# The formation energy and volume per atom of crystals that contain ruthenium

The table below lists the formation energy and volume per atom of 11 crystals that contain ruthenium, which we calculate with PET-OMat-S in UPET. We take the mean atomic mass directly from the formula rather than from the calculations.

```
crystal,structure,formation energy (eV/atom),mean atomic mass (u),volume per atom (Å³)
Pd3PtRu2Si3,Amm2,-0.5333,89,14.4
Hf2NiRu,Immm,-0.5740,129,16.6
TaCo2Ru2Mo,Imm2,0.0011,99,13.8
Fe6RuOsC8,R3,0.5406,45,8.9
Zn2Ru4GeSn,P4/mmm,-0.0132,91,14.6
AlAuRu3B7,Pm,-0.0120,50,10.4
HfRu,CsCl type,-0.7913,140,17.0
RuGeS,Pmn2_1,-0.4208,69,16.2
NiRu2,CdI2 type,0.1494,87,13.0
IrRu5,P-6m2,-0.0188,116,13.9
RuB2,Fddd,-0.0996,41,9.0
```

The volume per atom ranges from 8.9 Å³ for Fe6RuOsC8 to 17.0 Å³ for HfRu. The table shows a general tendency for the volume per atom to decrease as the formation energy increases, although not in every case. Compared with RuB2, TaCo2Ru2Mo has a higher formation energy, 0.0011 eV/atom against -0.0996 eV/atom, but a volume per atom that is larger, 13.8 Å³ against 9.0 Å³.